For 15 crystals of space group Cm that contain carbon, the formation energy and volume per atom were calculated with PBE using SIESTA 5.4.2, and the results are collected in the following table.

```
crystal,formation energy (eV/atom),volume per atom (Å³)
Zr2Hf2CN3,-1.745,12.249
Hf2Ti2CN3,-1.701,10.979
Zr7HfC3N5,-1.635,12.481
Zr7HfC5N3,-1.395,12.703
Hf2Ta2NbCN4,-1.333,11.440
Nb3V3CN5,-1.129,9.889
NaLi2C3N3O3,-0.976,12.351
TiTa2NbC4,-0.774,11.008
Nb4C4N,-0.357,12.118
ZrSi5SnC5,0.147,13.199
Si11Ge3C2,0.231,18.399
Si4Ge5Sn2C,0.264,22.587
Si11Ge2SnC2,0.295,18.997
Si5SnPbC5,0.421,15.214
Si7C5,0.476,12.884
```

A tendency can be seen for the volume per atom to be larger in crystals whose formation energy is higher. Compared with Zr2Hf2CN3, Nb3V3CN5 has the higher formation energy (-1.129 eV/atom against -1.745 eV/atom). Even so, its volume per atom is smaller: 9.889 Å³ against 12.249 Å³.

Averaged over the 6 crystals that contain silicon, the formation energy is 0.306 eV/atom. For the remaining crystals the mean is -1.227 eV/atom. Si7C5 has the highest formation energy in the table, 0.476 eV/atom, and Zr2Hf2CN3 the lowest formation energy, -1.745 eV/atom.